The table below gives the maximum zone-centre phonon frequency without LO shift and formation energy of 10 crystals of space group P2, all calculated with SevenNet-l3i5 in SevenNet. These results say nothing about whether every crystal here can be made, and some exist only on paper.

| crystal | max. phonon at Γ, no LO shift (cm⁻¹) | formation energy (eV/atom) |
|---|---|---|
| ZrMoSi4 | 391.31 | −0.51 |
| HfSiSnO6 | 1023.13 | −2.44 |
| LuScTa2O8 | 796.57 | −3.24 |
| Li6NbAsO8 | 761.42 | −2.07 |
| TiTaWSi6 | 393.53 | −0.46 |
| TiNbVSi6 | 398.25 | −0.52 |
| TaNbVSi6 | 402.38 | −0.48 |
| ZrSiGeS6 | 497.77 | −0.55 |
| LuTa2AlO8 | 801.82 | −3.06 |
| LaScTa2O8 | 780.89 | −3.18 |

Of the crystals in the table, HfSiSnO6 has the highest maximum zone-centre phonon frequency without LO shift, 1023.13 cm⁻¹, and ZrMoSi4 the lowest maximum zone-centre phonon frequency without LO shift, 391.31 cm⁻¹. There is a tendency for the maximum zone-centre phonon frequency without LO shift to be lower in crystals whose formation energy is higher. HfSiSnO6 and LuScTa2O8 go against this. The formation energy of HfSiSnO6 is higher (−2.44 eV/atom against −3.24 eV/atom), but its maximum zone-centre phonon frequency without LO shift is higher (1023.13 cm⁻¹ against 796.57 cm⁻¹).